### Worked example: work function and density of states near the Fermi level of films that contain cobalt

Here we look at 16 films that contain cobalt. For each one, the work function and density of states near the Fermi level were calculated with PBEsol, using GPAW.

\begin{tabular}{lrrrr}
\hline
crystal & crystal structure & film & work function (eV) & DOS within 0.2 eV of the Fermi level (states/eV per atom) \\
\hline
MnCo3(001) & – & 8 Å, Mn at the surface & 5.13 & 1.3 \\
CoP(001) & – & 11 Å, P at the surface & 5.08 & 0.4 \\
CoNiSi4(101) & P4/mmm & 9.2 Å & 5.07 & 0.2 \\
CoPd(10-10) & – & 9 Å, Co at the surface & 5.04 & 1.6 \\
CoIr2(100) & Immm & 5.3 Å & 5.00 & 1.5 \\
AlCo(110) & – & 10 Å, Al at the surface & 4.96 & 0.6 \\
AlGaCo2(110) & P4/mmm & 8.0 Å & 4.96 & 0.7 \\
Al2GaCo2(11-20) & P3m1 & 6.0 Å & 4.78 & 0.9 \\
Co2Si(001) & Pnma & 10.5 Å & 4.75 & 1.0 \\
CrCo(110) & – & 9 Å, Cr at the surface & 4.72 & 1.3 \\
CoGe(110) & CsCl type & 12.2 Å & 4.71 & 0.6 \\
TiCoCu2(110) & P4mm & 8.6 Å & 4.62 & 0.5 \\
AlCoNi(11-20) & P3m1 & 6.5 Å & 4.42 & 1.1 \\
Al6In4Co5Cu5(110) & – & 10 Å, In at the surface & 4.30 & 0.5 \\
Ta2Co(101) & I4/mcm & 3.8 Å & 4.22 & 1.2 \\
Al4GaCo(001) & – & 13 Å, Ga at the surface & 4.16 & 0.5 \\
\hline
\end{tabular}

In this table, the density of states near the Fermi level and the work function show no clear relation to each other. The largest work function in this table is that of MnCo3(001), 5.13 eV, while the smallest is that of Al4GaCo(001), 4.16 eV.